Defect formation energy, maximum shift of a host atom and outward shift of the neighbours of titanium vacancies

Using UPET 0.3.1, the defect formation energy, maximum shift of a host atom and outward shift of the neighbours of the 8 titanium vacancies collected in this table were computed with PET-OMat-S.

```
crystal    crystal structure                                                                               defect  defect formation energy (eV)  max. shift of a host atom (Å)  mean outward shift of neighbours (Å)
Ti5SnN6                 C2/m                                           Ti vacancy (site 3 of 3), cell of 23 atoms                          2.28                           0.15                                 0.122
Sc3TiN4                Pm-3m                                                         Ti vacancy, cell of 31 atoms                          3.94                           0.22                                 0.223
Ti4In2CN               P-3m1                                           Ti vacancy (next to 3 C), cell of 31 atoms                          4.55                           0.08                                 0.084
Ti2SiGe                 Pmmm  Ti vacancy (site 1 of 2), −1.2% biaxial strain in the (100) plane, cell of 31 atoms                          1.52                           0.12                                −0.054
BaTi2Sb2S             P4/mmm                                                         Ti vacancy, cell of 23 atoms                          0.50                           0.11                                −0.097
TiSiC2                P6_3mc                                                         Ti vacancy, cell of 31 atoms                          3.62                           1.65                                 0.563
TiVBe4                 F-43m                                                         Ti vacancy, cell of 23 atoms                          3.31                           0.13                                 0.001
Ti5Si3              P6_3/mcm                                           Ti vacancy (8-fold site), cell of 31 atoms                          1.50                           0.12                                −0.064
```

Across the table, the outward shift of the neighbours ranges from −0.097 Å for the Ti vacancy in BaTi2Sb2S to 0.563 Å for the Ti vacancy in TiSiC2. There is a general tendency for the defect formation energy to be higher where the outward shift of the neighbours is larger. Compared with the Ti vacancy in Ti4In2CN, the Ti vacancy in TiSiC2 has a larger outward shift of the neighbours (0.563 Å vs. 0.084 Å) and still a lower defect formation energy (3.62 eV vs. 4.55 eV), contrary to the trend.

Only neutral defects are considered here, and the atoms involved are exchanged with the pure elements.